Table of point defects in crystals that contain zirconium with computed distance to the site's neighbours and change in volume per atom

For 13 point defects in crystals that contain zirconium, we calculated distance to the site's neighbours and change in volume per atom with SevenNet-0 as implemented in SevenNet, and the results are collected below.

| crystal | crystal structure | defect | mean distance to neighbours (Å) | change in volume (%) |
|---|---|---|---|---|
| ZrO2 | P4_2/nmc | 12.5% P | 2.701 | 11.1 |
| ZrTi3O8 | C222 | Br-doped, cell of 36 atoms | 2.549 | 4.3 |
| ZrTi2N3 | I4/mmm | Pb-doped, cell of 30 atoms | 2.461 | 3.4 |
| Zr6CN3 | R3 | S-doped, cell of 30 atoms | 2.513 | 2.6 |
| Zr2CN | P4/mmm | B-doped, cell of 32 atoms | 2.376 | 1.2 |
| ZrN | NiAs type | 12.5% C | 2.314 | 0.9 |
| ZrCuSi2 | P4/nmm | Ge-doped, cell of 32 atoms | 2.743 | 0.4 |
| Zr2InN | P6_3/mmc | Sn-doped, cell of 32 atoms | 3.225 | −0.1 |
| ZrTaC2 | R-3m | 6.25% W | 2.245 | −0.2 |
| ZrV2 | cubic Laves | Hf-doped, cell of 24 atoms | 3.071 | −0.3 |
| ZrAlCu | Imma | 12.5% Hf | 3.060 | −0.3 |
| ZrHf2TiO8 | P-42m | Ta-doped, cell of 48 atoms | 2.153 | −0.7 |
| ZrHf3N4 | Pm-3m | Ta-doped, cell of 32 atoms | 2.249 | −0.9 |

Of all entries, ZrO2 with 12.5% P has the largest change in volume per atom, at 11.1 %, and Ta-doped ZrHf3N4 the smallest, at −0.9 %. The change in volume per atom and the distance to the site's neighbours appear to vary independently across this table. If we split the table, the 3 crystals that contain oxygen average 4.9 % in change in volume per atom, the remaining ones 0.7 %.